Films with (110) faces, ionisation energy and minimum direct gap from calculation

The table lists the ionisation energy and minimum direct gap of 14 films with (110) faces, calculated with PBEsol in VASP.

```
crystal       crystal structure              film  ionisation energy (eV)  minimum direct gap (eV)
HfTiSe4(110)           I4_1/amd            12.5 Å                     5.9                      0.8
InAgSe2(110)              I-42d            12.9 Å                     5.5                      0.8
HgS(110)            zinc blende             4.2 Å                     5.5                      1.2
RbCl(110)             CsCl type            13.7 Å                     5.5                      4.3
CsI(110)              rock salt             5.4 Å                     5.4                      3.9
CuInS2(110)               I-42d             7.8 Å                     5.1                      0.7
InAs(110)           zinc blende             6.6 Å                     4.9                      0.9
ZnSnAs2(110)              I-42d            10.3 Å                     4.9                      0.4
CuI(110)            zinc blende            18.9 Å                     4.7                      1.4
AlN(110)              rock salt             5.7 Å                     4.7                      0.8
SiGe2Sn(110)              I-42d  10.3 Å, H-capped                     4.5                      0.9
SiGe(110)           zinc blende  15.7 Å, H-capped                     4.4                      0.8
Rb4HCl3(110)             P4/mmm            12.9 Å                     3.9                      3.2
Ca2AuN(110)                Cmcm             3.4 Å                     2.6                      0.7
```

The highest ionisation energy is found for HfTiSe4(110), the lowest ionisation energy for Ca2AuN(110). Ionisation energy varies independently of minimum direct gap across the listed crystals, as far as the table shows.